# Maximum atomic spin moment and density of states near the Fermi level of films that contain cobalt

Each of the 8 films that contain cobalt in this table has its maximum atomic spin moment and density of states near the Fermi level from an r2SCAN calculation run in the unnamed code. Before these calculations, the crystal structures were relaxed with PBEsol.

| crystal | crystal structure | film | max. spin moment of an atom (μB) | DOS within 0.2 eV of the Fermi level (states/eV per atom) |
|---|---|---|---|---|
| In2CoNi(110) | P4/mmm | 4.4 Å | 1.772 | 0.576 |
| AlCo2Cu(001) | – | 8 Å, Al at the surface | 1.863 | 0.584 |
| CoCu2(110) | C2/m | 7.1 Å | 2.037 | 0.526 |
| CoCu(11-20) | WC type | 6.1 Å | 2.063 | 0.539 |
| CoNiPtRu(110) | P4mm | 3.7 Å | 2.101 | 1.238 |
| CoNiPd(11-20) | P3m1 | 5.2 Å | 2.150 | 0.863 |
| VCo6Ge6(10-11) | P6/mmm | 3.7 Å | 2.153 | 0.656 |
| FeCoB2(100) | I-4m2 | 7.3 Å | 2.211 | 0.500 |

No other crystal in the table reaches the maximum atomic spin moment of FeCoB2(100), 2.211 μB, and none falls below that of In2CoNi(110), 1.772 μB. No clear link between density of states near the Fermi level and maximum atomic spin moment emerges from these rows.